This section reports calculated values of the work function, density of states near the Fermi level and surface energy for 18 films with (100) faces. All calculations were carried out in Quantum ESPRESSO 7.5 at the PBEsol level.

```json
[
  {"crystal": "Ni2Ir3(100)", "crystal structure": "C2/m", "film": "11.3 Å", "work function (eV)": 5.48, "DOS within 0.2 eV of the Fermi level (states/eV per atom)": 1.46, "surface energy (J/m²)": 3.0},
  {"crystal": "Ag2GeO3(100)", "crystal structure": "Pmmn", "film": "4.6 Å", "work function (eV)": 5.35, "DOS within 0.2 eV of the Fermi level (states/eV per atom)": 0.46, "surface energy (J/m²)": 0.8},
  {"crystal": "ZrHfAu4(100)", "crystal structure": "C2/m", "film": "4.4 Å", "work function (eV)": 5.06, "DOS within 0.2 eV of the Fermi level (states/eV per atom)": 0.96, "surface energy (J/m²)": 1.6},
  {"crystal": "PdPtSi2(100)", "crystal structure": "Pmn2_1", "film": "7.1 Å", "work function (eV)": 4.89, "DOS within 0.2 eV of the Fermi level (states/eV per atom)": 0.38, "surface energy (J/m²)": 1.7},
  {"crystal": "NbPSe(100)", "crystal structure": "Immm", "film": "8.6 Å", "work function (eV)": 4.89, "DOS within 0.2 eV of the Fermi level (states/eV per atom)": 0.53, "surface energy (J/m²)": 1.5},
  {"crystal": "CoSbS(100)", "crystal structure": "Pmn2_1", "film": "9.0 Å", "work function (eV)": 4.85, "DOS within 0.2 eV of the Fermi level (states/eV per atom)": 0.68, "surface energy (J/m²)": 1.3},
  {"crystal": "NiGe(100)", "crystal structure": "Pnma", "film": "7.9 Å", "work function (eV)": 4.69, "DOS within 0.2 eV of the Fermi level (states/eV per atom)": 0.56, "surface energy (J/m²)": 2.0},
  {"crystal": "TiWSi2(100)", "crystal structure": "Pmn2_1", "film": "4.0 Å", "work function (eV)": 4.64, "DOS within 0.2 eV of the Fermi level (states/eV per atom)": 0.89, "surface energy (J/m²)": 2.2},
  {"crystal": "Si2GeSnC2(100)", "crystal structure": "Imm2", "film": "7.8 Å", "work function (eV)": 4.61, "DOS within 0.2 eV of the Fermi level (states/eV per atom)": 0.16, "surface energy (J/m²)": 1.7},
  {"crystal": "TiNiSiGe(100)", "crystal structure": "Pmn2_1", "film": "3.8 Å", "work function (eV)": 4.52, "DOS within 0.2 eV of the Fermi level (states/eV per atom)": 0.63, "surface energy (J/m²)": 1.4},
  {"crystal": "PtBi2(100)", "crystal structure": "I4/mmm", "film": "8.5 Å", "work function (eV)": 4.46, "DOS within 0.2 eV of the Fermi level (states/eV per atom)": 0.49, "surface energy (J/m²)": 0.7},
  {"crystal": "Mo2AsP(100)", "crystal structure": "Pmn2_1", "film": "6.5 Å", "work function (eV)": 4.45, "DOS within 0.2 eV of the Fermi level (states/eV per atom)": 0.78, "surface energy (J/m²)": 2.1},
  {"crystal": "NbGeSb(100)", "crystal structure": "P4/nmm", "film": "3.7 Å", "work function (eV)": 4.30, "DOS within 0.2 eV of the Fermi level (states/eV per atom)": 1.04, "surface energy (J/m²)": 1.6},
  {"crystal": "TaVO4(100)", "crystal structure": "Cmmm", "film": "9.8 Å", "work function (eV)": 4.19, "DOS within 0.2 eV of the Fermi level (states/eV per atom)": 0.41, "surface energy (J/m²)": 1.2},
  {"crystal": "Ti2CN(100)", "crystal structure": "Pmmn", "film": "7.5 Å", "work function (eV)": 3.67, "DOS within 0.2 eV of the Fermi level (states/eV per atom)": 0.35, "surface energy (J/m²)": 3.5},
  {"crystal": "ZrTiN(100)", "crystal structure": "Cmmm", "film": "13.9 Å", "work function (eV)": 3.61, "DOS within 0.2 eV of the Fermi level (states/eV per atom)": 0.64, "surface energy (J/m²)": 2.2},
  {"crystal": "La2InNi2(100)", "crystal structure": "P4/mbm", "film": "11.3 Å", "work function (eV)": 2.74, "DOS within 0.2 eV of the Fermi level (states/eV per atom)": 0.77, "surface energy (J/m²)": 1.2},
  {"crystal": "ZrTi2N3(100)", "crystal structure": "C2/m", "film": "13.0 Å", "work function (eV)": 2.52, "DOS within 0.2 eV of the Fermi level (states/eV per atom)": 0.38, "surface energy (J/m²)": 1.3}
]
```

- Of all crystals listed, Ni2Ir3(100) shows the largest work function (5.48 eV). At the other end of the range stands ZrTi2N3(100), with 2.52 eV.
- Within this set, the work function shows no evident dependence on the density of states near the Fermi level.
- A similar density of states near the Fermi level does not imply a similar work function. For Mo2AsP(100) and La2InNi2(100), the density of states near the Fermi level is 0.78 states/eV per atom and 0.77 states/eV per atom, respectively, while the work function is 4.45 eV and 2.74 eV.
- Taken as a group, the 3 crystals that contain nitrogen have a mean work function of 3.27 eV, against 4.61 eV for the rest of the table.